**Calculated lattice parameter a and maximum zone-centre phonon frequency without LO shift for crystals of space group P6_3mc**

The lattice parameter a and maximum zone-centre phonon frequency without LO shift shown here were calculated for 7 crystals of space group P6_3mc with VASP at the PBE+D3(BJ) level.

```
crystal,a (Å),"max. phonon at Γ, no LO shift (cm⁻¹)"
GaInS2,3.72,323.5
CdI2,4.24,147.9
CdCl2,3.86,237.1
CdBr2,4.00,179.3
WTeSe,3.39,279.6
GaSe,3.77,304.5
GaInTe2,4.19,246.3
```

In general, the maximum zone-centre phonon frequency without LO shift decreases as the lattice parameter a increases, though not in every case. GaInS2 and WTeSe go against this. GaInS2 has the larger lattice parameter a (3.72 Å against 3.39 Å), yet its maximum zone-centre phonon frequency without LO shift, 323.5 cm⁻¹, is higher than that of WTeSe, 279.6 cm⁻¹. At 323.5 cm⁻¹, the maximum zone-centre phonon frequency without LO shift of GaInS2 is the highest in the table. At 147.9 cm⁻¹, that of CdI2 is the lowest.